### Films that contain aluminium: calculated ionisation energy, minimum direct gap and electron affinity

The table lists ionisation energy, minimum direct gap and electron affinity for 18 films that contain aluminium, all calculated at the LDA level with SIESTA. Geometries come from an earlier relaxation with r2SCAN.

| crystal | crystal structure | film | ionisation energy (eV) | minimum direct gap (eV) | electron affinity (eV) |
|---|---|---|---|---|---|
| ScAlN2(010) | Pna2_1 | 6.8 Å | 4.704 | 2.68 | 2.04 |
| YAlO3(11-20) | R-3c | 10.5 Å | 6.756 | 4.09 | 2.67 |
| Al2PN(11-20) | P3m1 | 3.5 Å | 5.770 | 2.70 | 3.09 |
| AlN(110) | rock salt | 10.0 Å | 4.771 | 1.26 | 3.57 |
| Al2O3(11-20) | R3m | 9.0 Å | 7.032 | 3.49 | 3.67 |
| Al3Ga2As5(11-20) | R3m | 4.0 Å | 5.577 | 1.98 | 3.72 |
| Li3AlGa2Se3S3(010) | Cm | 11.0 Å | 5.786 | 2.23 | 3.74 |
| AlGaSbAs(11-20) | P3m1 | 8.4 Å | 5.125 | 1.50 | 4.03 |
| TaAlO4(100) | C2/m | 11.6 Å | 7.840 | 3.80 | 4.04 |
| GaAlAs2(11-20) | R3m | 8.0 Å | 5.275 | 1.53 | 4.17 |
| Al2Ga3Sb4As(100) | Imm2 | 4.3 Å | 5.023 | 0.85 | 4.17 |
| Al3GaInP5(11-20) | R3m | 7.8 Å | 5.559 | 1.52 | 4.25 |
| Al5SbAs3P(11-20) | R3m | 8.1 Å | 5.209 | 1.26 | 4.25 |
| AlGaPN(11-20) | P3m1 | 8.7 Å | 5.094 | 0.67 | 4.43 |
| AlGa4InN6(010) | Cm | 9.8 Å | 6.269 | 1.82 | 4.45 |
| Al2GaInN4(100) | I-4 | 11.3 Å | 5.060 | 0.67 | 4.58 |
| AlGa2SbAs2(11-20) | P3m1 | 6.2 Å | 5.130 | 0.35 | 4.88 |
| Al4GeO8(001) | C2/m | 15.1 Å | 6.918 | 2.00 | 4.92 |

Crystals with a higher ionisation energy mostly have a larger minimum direct gap as well, though not in every case. Not every pair fits. Al5SbAs3P(11-20) has 5.209 eV for the ionisation energy and ScAlN2(010) has 4.704 eV, but the minimum direct gap of Al5SbAs3P(11-20) (1.26 eV) is smaller than that of ScAlN2(010) (2.68 eV). Splitting the table, the 4 crystals that contain oxygen give a mean minimum direct gap of 3.34 eV, and the remaining ones 1.50 eV.